Longitudinal speed of sound, volume per atom and Young's modulus across crystals of two elements

Table of longitudinal speed of sound, volume per atom and Young's modulus for 12 crystals of two elements. The calculations were done in VASP 6.6.1 with r2SCAN.

| crystal | structure | longitudinal speed of sound (km/s) | volume per atom (Å³) | Young's modulus (GPa) |
|---|---|---|---|---|
| MnSi2 | P4/mmm | 8.352 | 13.00 | 272.44 |
| TiSi | Pnma | 8.341 | 14.76 | 260.43 |
| NbC | WC type | 7.348 | 11.59 | 255.12 |
| VPd2 | Immm | 5.591 | 14.16 | 215.88 |
| Si5Sn3 | Amm2 | 5.559 | 25.11 | 107.20 |
| MgSe | R3m | 4.758 | 26.18 | 47.86 |
| Cu2Se | antifluorite | 3.749 | 16.08 | 15.16 |
| AuPt | P4/mmm | 3.571 | 16.37 | 98.74 |
| RhPb | R-3m | 3.449 | 19.72 | 78.81 |
| La3Pb | Cu3Au type | 2.991 | 32.83 | 54.26 |
| HgTe | wurtzite | 2.741 | 35.63 | 36.06 |
| CaTl3 | Cu3Au type | 2.400 | 28.14 | 38.01 |

The volume per atom of HgTe is largest in the table at 35.63 Å³, while that of NbC is smallest at 11.59 Å³. On the whole, crystals with a larger volume per atom have a lower longitudinal speed of sound, though not every pair follows this. Si5Sn3 and Cu2Se don't fit this. The volume per atom of Si5Sn3 is larger (25.11 Å³ vs. 16.08 Å³), but its longitudinal speed of sound of 5.559 km/s is higher than the 3.749 km/s of Cu2Se.